This table covers 7 crystals of space group P4mm. Their volume per atom, formation energy and maximum atomic spin moment come from PBEsol calculations run in VASP 6.6.1.

| crystal | volume per atom (Å³) | formation energy (eV/atom) | max. spin moment of an atom (μB) |
|---|---|---|---|
| Fe5Co6CuPt2 | 11.567 | -0.02 | 2.68 |
| Li2Cr2CS | 11.700 | -0.28 | 0.24 |
| EuHfCl2O2 | 16.675 | -2.82 | 6.51 |
| CuPb2H4Cl2O4 | 14.252 | -1.08 | 0.60 |
| MnFeCo3Pt3 | 12.597 | -0.08 | 2.96 |
| Mn3GaCo3Sn | 12.316 | 0.02 | 2.65 |
| MnFeNi9Pd | 10.997 | -0.04 | 3.21 |

Of all entries, EuHfCl2O2 reaches the largest volume per atom (16.675 Å³) and MnFeNi9Pd the smallest (10.997 Å³). Crystals with a larger volume per atom mostly have a lower formation energy. The tendency fails for Mn3GaCo3Sn and MnFeNi9Pd. Although Mn3GaCo3Sn has the larger volume per atom, 12.316 Å³ against 10.997 Å³, its formation energy of 0.02 eV/atom is higher than the -0.04 eV/atom of MnFeNi9Pd. For the rest of the table the mean volume per atom is 13.736 Å³, compared with 11.720 Å³ for the 3 crystals that contain iron.